The table below lists the maximum atomic spin moment and work function of 6 films that contain manganese. All values were calculated with LDA in Quantum ESPRESSO 7.5. Before these calculations, the structures had been relaxed with another method, PBEsol.

```
crystal           crystal structure                    film  max. spin moment of an atom (μB)  work function (eV)
La2MnGa6(111)                 Fm-3m                   5.1 Å                             2.107                 3.6
MgMnGe(100)                       –  8 Å, Mg at the surface                             2.531                 4.5
MnSi(001)                     P2_13                   8.9 Å                             2.429                 4.6
MgMn2InGe2(100)                   –  8 Å, In at the surface                             2.610                 4.7
LaMn2Ge2(101)                I4/mmm                  11.3 Å                             2.684                 4.7
Mn2Al3B10(11-20)                  –  8 Å, Mn at the surface                             2.033                 5.8
```

The maximum atomic spin moment ranges from 2.033 μB for Mn2Al3B10(11-20) to 2.684 μB for LaMn2Ge2(101). No clear connection between the maximum atomic spin moment and the work function can be seen in these data. The 3 crystals that contain germanium have a mean maximum atomic spin moment of 2.608 μB. For the others the mean is 2.190 μB.